Elastic constant C13, elastic constant C33, shear modulus and elastic constant C44 for a set of crystals of space group P3m1

Calculations with PBEsol in VASP were performed for 17 crystals of space group P3m1, and the resulting elastic constant C13, elastic constant C33, shear modulus and elastic constant C44 are collected in the table below.

```
crystal       C13 (GPa)  C33 (GPa)  shear modulus (GPa)  C44 (GPa)
ZnCd3Te2Se2        33.0       83.7                16.23         14
Ga6Sb3As2P         29.5      125.4                35.99         31
BaTiS3             48.2       89.7                23.72         35
InAgSn             55.2      108.9                16.05         28
ZnBeCdSe3          41.0      129.1                25.25         22
Ta2NbVC2          137.6      467.5               122.37         94
Mg3CdTeS3          37.1       76.5                15.29         13
MgCd2Se3           35.7       78.8                15.18         13
Zr2HfPb3O9         86.3      190.3                58.49         48
YGaO3              66.3       76.1                43.34         62
Mg3Zn2CdTe6        27.4       72.0                14.30         12
Ga2InAs3           33.2      127.6                34.49         31
Zn3CdTe2Se2        32.6      102.1                20.15         17
ZnCuO2            113.1      218.9                30.65         24
Al3Ga3AsP5         39.3      176.7                46.67         38
Zn2CdHgSe2S2       42.4      114.0                21.03         18
Mg4ZnHgAs4         34.2      100.5                26.37         23
```

For most entries, a higher shear modulus is accompanied by a higher elastic constant C33. This does not hold for YGaO3 and InAgSn. The shear modulus of YGaO3 is higher (43.34 GPa against 16.05 GPa), but its elastic constant C33 is lower (76.1 GPa against 108.9 GPa). Ta2NbVC2 is found to have the highest elastic constant C33 in the table (467.5 GPa), while Mg3Zn2CdTe6 has the lowest (72.0 GPa).

Some of the crystals considered here exist only on paper, and calculations of this kind give no indication of whether all of them can be made.